### Crystals that contain oxygen, calculated minimum direct gap and volume per atom

This page collects calculated minimum direct gap and volume per atom for 17 crystals that contain oxygen. The calculations used mBEEF in VASP 6.6.1. Mean atomic masses were not calculated. They were taken from the formulas.

```
crystal      structure  minimum direct gap (eV)  mean atomic mass (u)  volume per atom (Å³)
BeO           P4_2/mnm                    8.470                  12.5                  7.12
Li3PO4          Pmn2_1                    7.396                  14.5                  9.50
SiO2            P3_221                    7.089                  20.0                 13.00
SiO2          P4_12_12                    6.283                  20.0                 14.78
Y2O3             P-3m1                    5.310                  45.2                 13.66
La2O3            P-3m1                    4.552                  65.2                 16.37
GeO2            P3_121                    4.288                  34.9                 14.09
BaSnO3             R-3                    3.915                  60.8                 16.41
Ga2O3             R-3c                    3.576                  37.5                  9.77
LaVO4         I4_1/amd                    3.498                  42.3                 15.22
YVO4            I4_1/a                    3.141                  34.0                 11.98
TiO2          I4_1/amd                    2.926                  26.6                 11.39
ScVO4           I4_1/a                    2.774                  26.6                 10.64
LaSO              Cmce                    2.561                  62.3                 19.57
Rb2O      antifluorite                    2.462                  62.3                 26.82
LaLu2YO6        P4/mmm                    1.645                  67.4                 14.83
InAgO2            R-3m                    1.558                  63.7                 15.01
```

Crystals with a higher mean atomic mass mostly have a smaller minimum direct gap. The tendency does not hold for La2O3 compared with ScVO4. La2O3 has the higher mean atomic mass, 65.2 u against 26.6 u. Its minimum direct gap of 4.552 eV is still larger than the 2.774 eV of ScVO4. Another exception is Y2O3 compared with TiO2. The higher mean atomic mass belongs to Y2O3, with 45.2 u versus 26.6 u for TiO2. The minimum direct gap of Y2O3 is still larger, at 5.310 eV versus 2.926 eV for TiO2. The largest minimum direct gap in the table belongs to BeO, at 8.470 eV. The smallest belongs to InAgO2, at 1.558 eV.